**Formation energy, volume per atom and lattice parameter b for crystals of space group Pm that contain sulfur**

The following 15 crystals of space group Pm that contain sulfur are listed with their formation energy, volume per atom and lattice parameter b, as calculated in GPAW 26.7.0 with PBE+D3(BJ).

```
crystal,formation energy (eV/atom),volume per atom (Å³),b (Å)
ZrHfSe2S2,-1.52,23.1,3.67
W2Sn2Se5S3,-0.30,21.7,3.42
GaSbSe2S,-0.40,24.4,3.78
Re3MoSe3S5,-0.49,17.9,3.12
HfW2MoSe4S4,-0.87,19.2,3.29
ReMo3Se3S5,-0.74,17.9,3.16
Nb2Mo2Te3Se2S3,-0.75,20.9,3.39
ReW2MoS8,-0.76,17.7,3.18
ZrHf3Se3S5,-1.56,22.7,3.65
VSnSe3S,-0.50,21.9,3.51
Nb2W2SeS7,-1.02,18.3,3.24
NbRe3Se4S4,-0.61,18.7,3.16
Ga4In4Se5S3,-0.56,25.8,3.83
W2SeS3,-0.86,18.1,3.19
NbW3Se4S4,-0.82,18.9,3.25
```

The highest formation energy belongs to W2Sn2Se5S3, at -0.30 eV/atom. The lowest belongs to ZrHf3Se3S5, at -1.56 eV/atom. No clear connection between volume per atom and formation energy is apparent here. Crystals that contain hafnium (3 of them) average -1.32 eV/atom in formation energy. The remaining crystals average -0.65 eV/atom.